# Films with (111) faces that contain fluorine and their electron affinity, minimum direct gap and ionisation energy

For 11 films with (111) faces that contain fluorine, the electron affinity, minimum direct gap and ionisation energy were calculated with HSE06@PBE, using GPAW 26.7.0, and the results are collected in the following table. The calculations use structures that had previously been relaxed with PBE.

| crystal | crystal structure | film | electron affinity (eV) | minimum direct gap (eV) | ionisation energy (eV) |
|---|---|---|---|---|---|
| BaF2(111) | fluorite | 10.8 Å | 0.959 | 8.045 | 9.00 |
| Ca2HF3(111) | – | 13 Å, H at the surface | 1.131 | 6.393 | 6.81 |
| CaF2(111) | fluorite | 15.9 Å | 1.167 | 8.908 | 9.86 |
| SrF2(111) | fluorite | 10.1 Å | 1.171 | 8.377 | 9.48 |
| PbF2(111) | fluorite | 10.4 Å | 2.262 | 5.736 | 7.90 |
| Ca2ClF3(111) | – | 13 Å, Cl at the surface | 2.783 | 6.815 | 9.60 |
| Ca2BrF3(111) | – | 13 Å, Br at the surface | 2.931 | 5.410 | 8.34 |
| Cd3Br2F4(111) | – | 10 Å, Br at the surface | 4.817 | 3.115 | 7.93 |
| CdF2(111) | fluorite | 19.0 Å | 4.983 | 5.283 | 9.97 |
| Cd3Cl2F4(111) | – | 10 Å, Cl at the surface | 5.029 | 4.135 | 9.16 |
| Si4F(111) | – | 13 Å, H-capped, F at the surface | 5.445 | 2.202 | 6.94 |

In general, a larger electron affinity goes together with a smaller minimum direct gap. Compare CaF2(111) with BaF2(111). The electron affinity is larger for CaF2(111) (1.167 eV, against 0.959 eV), while the minimum direct gap of CaF2(111) is larger (8.908 eV, against 8.045 eV). Of the crystals in the table, 3 contain cadmium. Their mean minimum direct gap is 4.178 eV, and that of the others 6.486 eV. The largest minimum direct gap is found for CaF2(111) and the smallest for Si4F(111).